The following table holds results for 7 single layers, namely their density of states near the Fermi level and net spin moment per atom. These were computed with PBE in SIESTA 5.4.2. The calculations start from structures that were relaxed earlier with PBEsol.

```json
[
  {"crystal": "Hf3VS8", "DOS within 0.2 eV of the Fermi level (states/eV per atom)": 0.34, "net moment per atom (μB)": 0.08},
  {"crystal": "Zr3VS8", "DOS within 0.2 eV of the Fermi level (states/eV per atom)": 0.36, "net moment per atom (μB)": 0.08},
  {"crystal": "VMoTe3Se", "DOS within 0.2 eV of the Fermi level (states/eV per atom)": 0.56, "net moment per atom (μB)": 0.11},
  {"crystal": "VPd5Br2", "DOS within 0.2 eV of the Fermi level (states/eV per atom)": 0.75, "net moment per atom (μB)": 0.13},
  {"crystal": "VClO", "DOS within 0.2 eV of the Fermi level (states/eV per atom)": 0.76, "net moment per atom (μB)": 0.67},
  {"crystal": "CoPd5Br2", "DOS within 0.2 eV of the Fermi level (states/eV per atom)": 1.17, "net moment per atom (μB)": 0.54},
  {"crystal": "NiPd5Br2", "DOS within 0.2 eV of the Fermi level (states/eV per atom)": 1.64, "net moment per atom (μB)": 0.35}
]
```

The crystals VPd5Br2 and VClO have nearly the same density of states near the Fermi level, 0.75 states/eV per atom and 0.76 states/eV per atom, but clearly different values of the net spin moment per atom, 0.13 μB and 0.67 μB. Across most of the table, the crystals with a higher density of states near the Fermi level are also the ones with a larger net spin moment per atom. VClO and NiPd5Br2 are one counterexample. The density of states near the Fermi level of NiPd5Br2 (1.64 states/eV per atom) is higher than that of VClO (0.76 states/eV per atom), but the net spin moment per atom of NiPd5Br2 (0.35 μB) is smaller than that of VClO (0.67 μB).